# Shear modulus and Debye temperature of crystals of space group R3

Here we compare 7 crystals of space group R3 by their shear modulus and Debye temperature. All values come from calculations with PET-OMAD-S in UPET. Calculations of this kind do not show whether all of these crystals can be made, and some of them exist only on paper.

| crystal | shear modulus (GPa) | elastic Debye temperature (K) |
|---|---|---|
| Si3Ge3N8 | 115.8 | 753 |
| Li7TaO6 | 63.2 | 611 |
| Na2ZrMoO6 | 55.7 | 508 |
| Ga7Sb3P4 | 37.2 | 317 |
| Ni4Si3Ge | 35.3 | 334 |
| Ba2SrAl3Ge3H3 | 35.2 | 336 |
| CuAgAu4Sn6 | 23.1 | 177 |

Crystals with a higher Debye temperature mostly have a higher shear modulus as well. Ba2SrAl3Ge3H3 runs against this tendency: its Debye temperature is higher than that of Ga7Sb3P4 (336 K against 317 K), yet its shear modulus is lower (35.2 GPa against 37.2 GPa). Of all entries, Si3Ge3N8 has the highest shear modulus, at 115.8 GPa, and CuAgAu4Sn6 the lowest shear modulus, at 23.1 GPa.